PBE calculations in Quantum ESPRESSO gave the effective electron mass, volume per atom and effective hole mass listed here for 7 crystals of space group P3m1 that contain phosphorus.

| crystal | electron mass (mₑ) | volume per atom (Å³) | hole mass (mₑ) |
|---|---|---|---|
| Al2In4As3P3 | 0.047 | 25.92 | 0.1 |
| AlIn5P6 | 0.063 | 25.40 | 0.2 |
| Al2GaAsP2 | 0.355 | 21.75 | 0.2 |
| AlGa5P6 | 0.174 | 20.91 | 0.3 |
| AlB2SbP2 | 0.365 | 16.99 | 0.3 |
| Al4As3P | 0.341 | 22.85 | 0.3 |
| Al3AsP2 | 0.331 | 21.72 | 0.3 |

The largest volume per atom belongs to Al2In4As3P3 (25.92 Å³), the smallest to AlB2SbP2 (16.99 Å³). Broadly, volume per atom and effective hole mass run opposite, so a larger volume per atom usually means a smaller effective hole mass. Al4As3P goes against this: its volume per atom is larger than that of Al2GaAsP2 (22.85 Å³ against 21.75 Å³), yet its effective hole mass is larger (0.3 mₑ against 0.2 mₑ). Al2GaAsP2 and Al3AsP2 have nearly the same volume per atom (21.75 Å³, 21.72 Å³) but clearly different effective hole masses (0.2 mₑ, 0.3 mₑ). Densities from PBE are usually slightly too low, since its volumes are slightly larger than measured.